Table of surface energy and mean nearest-neighbour distance for a set of films that contain manganese

We ran MACE-MPA-0 calculations in MACE 0.3.16 for 16 films that contain manganese. The table gives the resulting surface energy and mean nearest-neighbour distance for each of them.

| crystal | crystal structure | film | surface energy (J/m²) | mean nearest-neighbour distance (Å) |
|---|---|---|---|---|
| MnCrB8(100) | C2/m | 8.1 Å | 3.552 | 1.76 |
| VMnB2(010) | Amm2 | 4.5 Å | 3.240 | 1.95 |
| MnCoNi2B2(110) | Fmm2 | 3.6 Å | 2.140 | 1.96 |
| MnS2(001) | Pa-3 | 10.9 Å | 0.773 | 2.25 |
| Mn3Si(110) | Fm-3m | 7.9 Å | 2.136 | 2.36 |
| Mn2Co(001) | Fmmm | 12.0 Å | 2.928 | 2.37 |
| Mn2Co2SiGe(11-20) | P-6m2 | 7.9 Å | 1.776 | 2.40 |
| MnCo2Pd(110) | P4mm | 5.8 Å | 1.833 | 2.46 |
| MnNi2Ge(110) | Heusler | 8.1 Å | 1.315 | 2.48 |
| Nb2MnSi6(001) | C222 | 13.1 Å | 1.966 | 2.53 |
| TiMnSbAs(11-20) | P3m1 | 7.5 Å | 1.111 | 2.57 |
| YMnAs2(100) | P4/nmm | 3.9 Å | 1.015 | 2.57 |
| MnZnPd4(010) | P2_1/m | 6.2 Å | 1.431 | 2.59 |
| Mn3Sn(0001) | P6_3/mmc | 4.3 Å | 1.147 | 2.65 |
| ScMnAu4(010) | C2/m | 7.2 Å | 1.233 | 2.76 |
| NaMnSb(100) | P4/nmm | 8.7 Å | 0.551 | 2.82 |

At the top of the range, the surface energy of MnCrB8(100) is highest, at 3.552 J/m². At the bottom sits NaMnSb(100), with 0.551 J/m². There is a general tendency for a larger mean nearest-neighbour distance to come with a lower surface energy, with some exceptions. An exception to this trend shows up with Nb2MnSi6(001) and MnS2(001). Although Nb2MnSi6(001) has the larger mean nearest-neighbour distance of the two (2.53 Å against 2.25 Å), its surface energy is higher, at 1.966 J/m² against 0.773 J/m². Splitting the table helps here: crystals that contain boron (3 of them) average 2.977 J/m² in surface energy, the remaining ones 1.478 J/m².